The table below lists the volume per atom, effective hole mass, formation energy and band gap of 6 crystals of space group P1, calculated with r2SCAN+D3(BJ)-ATM in the unnamed code.

```
crystal,volume per atom (Å³),hole mass (mₑ),formation energy (eV/atom),band gap (eV)
TaNbO5,12.8,2.0,-2.93,3.159
ZrHf3O8,11.1,1.9,-3.80,4.668
Zr3HfO8,11.3,1.9,-3.78,4.453
Y2AlGa2InN6,13.6,1.4,-1.08,2.641
Y2TaNbO8,11.8,1.8,-3.45,3.204
TaNbS5,22.8,1.6,-0.93,0.542
```

The formation energy ranges from -3.80 eV/atom for ZrHf3O8 up to -0.93 eV/atom for TaNbS5. Try sorting by formation energy and then by volume per atom: both give exactly the same order.